Point defects in crystals that contain zinc: maximum shift of a host atom, maximum gap near the Fermi level and defect formation energy

The table lists the maximum shift of a host atom, maximum gap near the Fermi level and defect formation energy of 12 point defects in crystals that contain zinc. All values were calculated with PBEsol in the unnamed code.

```
crystal	crystal structure	defect	max. shift of a host atom (Å)	max. gap near the Fermi level (eV)	defect formation energy (eV)
Mg3ZnSi4N8	P1	N vacancy (site 4 of 8), cell of 31 atoms	0.147	1.87	5.5
MgZnO2	C2/m	Zn vacancy (site 1 of 2), cell of 23 atoms	0.123	2.38	4.5
Zn5Cd5Te8S2	Cm	Zn interstitial, cell of 41 atoms	1.153	0.68	1.2
Mg2ZnCdO4	Pmm2	O vacancy (site 2 of 4), cell of 31 atoms	0.335	1.90	5.0
ZnCO3	R-3c	C interstitial, cell of 41 atoms	0.733	1.90	4.8
MgZn3Se2S2	P3m1	Zn-on-Mg antisite, cell of 32 atoms	0.090	1.43	1.2
Zn3Hg2Se5	Imm2	Hg-on-Se antisite (site 2 of 3), cell of 30 atoms	0.743	0.37	2.2
Zn2CdO3	Cmc2_1	O vacancy (site 2 of 3), cell of 23 atoms	0.439	0.87	3.0
ZnCdTe2	P-4m2	Te vacancy, cell of 31 atoms	0.853	1.32	2.4
ScZnAlO4	R3m	Zn interstitial, cell of 29 atoms	0.370	2.01	4.8
ZnCdO2	Pmn2_1	Cu interstitial, cell of 33 atoms	0.765	0.23	1.7
ZnO	R3m	H interstitial, cell of 33 atoms	0.642	0.54	1.1
```

Crystals with a larger maximum gap near the Fermi level mostly have a higher defect formation energy as well. There are exceptions. One exception is the Zn vacancy in MgZnO2. It has a larger maximum gap near the Fermi level than the N vacancy in Mg3ZnSi4N8 (2.38 eV against 1.87 eV), but its defect formation energy is lower (4.5 eV against 5.5 eV). The largest maximum gap near the Fermi level belongs to the Zn vacancy in MgZnO2 (2.38 eV). The smallest maximum gap near the Fermi level belongs to the Cu interstitial in ZnCdO2 (0.23 eV). Each defect is neutral. The reference for added or removed atoms is the pure element.